For this exercise I calculated the work function and density of states near the Fermi level of 13 films that contain gallium with PBEsol, running VASP 6.6.1, and collected the results in the table below.

```
crystal             crystal structure                     film  work function (eV)  DOS within 0.2 eV of the Fermi level (states/eV per atom)
Al2Ga2PdGe(11-20)                 R3m                    6.4 Å                4.43                                                      0.403
ZnGa3Au4(001)                       –  13 Å, Zn at the surface                4.31                                                      0.289
AlGaCu(110)                         –   8 Å, Al at the surface                4.72                                                      0.483
Zr2Ga(101)                     I4/mcm                   10.5 Å                3.67                                                      1.023
TiGa3(100)                     I4/mmm                    3.7 Å                4.15                                                      0.859
Ga3Ir(100)                   P4_2/mnm                    6.5 Å                4.31                                                      0.476
GaPd2Sb(100)                        –   7 Å, Sb at the surface                4.63                                                      0.447
Al3GaTl(001)                        –  12 Å, Tl at the surface                3.66                                                      0.366
Al3Ga3Cu3Ir(11-20)                  –   8 Å, Ga at the surface                4.69                                                      0.275
Al2GaCo3(110)                  P4/mmm                    4.0 Å                4.75                                                      1.498
GaIn2Te3(110)                       –  13 Å, Ga at the surface                4.53                                                      0.461
Ga6Cu5Pt4(110)                      –  10 Å, Pt at the surface                5.10                                                      0.471
Zn3Ga2(10-10)                       –  12 Å, Ga at the surface                3.93                                                      0.308
```

The work function ranges from 3.66 eV for Al3GaTl(001) up to 5.10 eV for Ga6Cu5Pt4(110). In this table, density of states near the Fermi level and work function are not related in any clear way.